## Films with (101) faces: calculated work function, density of states near the Fermi level and surface energy

The values below are work function, density of states near the Fermi level and surface energy of 12 films with (101) faces, computed with r2SCAN as implemented in GPAW 26.7.0.

```
crystal        crystal structure    film  work function (eV)  DOS within 0.2 eV of the Fermi level (states/eV per atom)  surface energy (J/m²)
Al3Ru2(101)               I4/mmm  12.0 Å               3.898                                                      0.345                    2.7
Al3CuRu2(101)             P4/mmm  11.4 Å               3.897                                                      0.405                    2.6
BaIr2B2(101)              I4/mmm   3.7 Å               4.276                                                      0.495                    1.5
BaRu2As2(101)             I4/mmm  11.8 Å               4.180                                                      0.568                    1.3
RhPb2(101)                I4/mcm  11.0 Å               4.051                                                      0.592                    0.6
Hf2Ge(101)                I4/mcm   8.2 Å               3.564                                                      0.624                    2.1
Cr2In(101)                I4/mmm   8.6 Å               3.671                                                      0.694                    1.9
NbRh(101)                 P4/mmm   6.8 Å               4.589                                                      1.100                    2.4
Zr2Fe(101)                I4/mcm   8.3 Å               3.737                                                      1.139                    1.9
NiMo2(101)                I4/mcm   9.2 Å               4.591                                                      1.146                    2.9
Zr2Rh(101)                I4/mcm  10.5 Å               3.709                                                      1.209                    1.8
TiAl(101)                 P4/mmm   4.6 Å               4.386                                                      1.417                    1.9
```

In this table, work function and density of states near the Fermi level show no clear relation. The highest density of states near the Fermi level in the table belongs to TiAl(101) (1.417 states/eV per atom), the lowest to Al3Ru2(101) (0.345 states/eV per atom).